# Calculated volume per atom and density of crystals that contain nickel

For 16 crystals that contain nickel, volume per atom and density were computed. The method was EAM, and the program was LAMMPS. The table shows the results. Unlike the other values, the mean atomic mass is fixed by the formula.

```
crystal          structure  volume per atom (Å³)  density (g/cm³)  mean atomic mass (u)
FeNi3                 Cmmm                 11.06             8.71                    58
Al2Ni         antifluorite                 14.94             4.17                    38
FeCoNi              Pmc2_1                 11.19             8.58                    58
Co2NiCu               Pmm2                 11.27             8.85                    60
TiNi9Mo2               R3m                 11.97             8.88                    64
Fe4Co3Ni3Pd2          P321                 11.96             9.13                    66
Fe2Ni3Pt3             Pmm2                 12.20            14.85                   109
FeNi3               P4/mmm                 11.08             8.69                    58
Al3Ni           Cu3Au type                 13.73             4.22                    35
Co2Ni3Cu3             P4mm                 11.32             8.89                    61
CoNiPd2                R3m                 13.18            10.41                    83
CoNi3               I4/mmm                 10.96             8.90                    59
FeNi2W7               Amm2                 14.85            16.33                   146
ZrNi6Mo               Pmm2                 12.22             9.16                    67
Fe2Ni5                Immm                 11.11             8.65                    58
FeNi3Pt4             P-4m2                 12.71            16.53                   127
```

Crystals with a higher mean atomic mass mostly have a higher density as well. TiNi9Mo2 and CoNi3 break the trend. The mean atomic mass is higher for TiNi9Mo2 (64 u) than for CoNi3 (59 u). The density is lower for TiNi9Mo2 (8.88 g/cm³) than for CoNi3 (8.90 g/cm³). FeNi3Pt4 has the highest density in the table, 16.53 g/cm³. The lowest density belongs to Al2Ni, with 4.17 g/cm³. The mean density is 11.43 g/cm³ for the 8 crystals that contain iron. It is 7.94 g/cm³ for the rest.